Surface energy and mean nearest-neighbour distance were calculated for 12 films with (11-20) faces with PET-MAD-S 1.6 in UPET 0.3.1 and are collected below.

```
crystal           crystal structure   film  surface energy (J/m²)  mean nearest-neighbour distance (Å)
AlGaInP3(11-20)                P3m1  4.0 Å                   0.66                                2.327
ZnSe(11-20)                wurtzite  4.0 Å                   0.35                                2.373
GaAlP2(11-20)                  P3m1  3.8 Å                   0.72                                2.287
GaAgO2(11-20)                  R-3m  4.5 Å                   1.17                                1.915
BeGeAs2(11-20)                 P3m1  3.8 Å                   0.63                                2.225
Ti2N(11-20)                    R-3m  6.0 Å                   3.04                                1.990
Zr2CN(11-20)                   R-3m  6.5 Å                   3.14                                2.154
ZnCd2Te2S(11-20)               P3m1  8.6 Å                   0.29                                2.560
NaNbSeS(11-20)                P-6m2  8.5 Å                   1.11                                2.558
Ga5As2P3(11-20)                 R3m  5.9 Å                   0.83                                2.358
Si3Ge2C(11-20)                 P3m1  5.4 Å                   0.89                                2.126
Al2SbAs(11-20)                 P3m1  6.3 Å                   0.63                                2.481
```

Crystals with a higher surface energy mostly have a smaller mean nearest-neighbour distance. NaNbSeS(11-20) vs BeGeAs2(11-20): the surface energy of NaNbSeS(11-20) is higher (1.11 J/m² vs 0.63 J/m²), its mean nearest-neighbour distance larger (2.558 Å vs 2.225 Å). Contrary to the trend. Range of mean nearest-neighbour distance: from 1.915 Å for GaAgO2(11-20) to 2.560 Å for ZnCd2Te2S(11-20).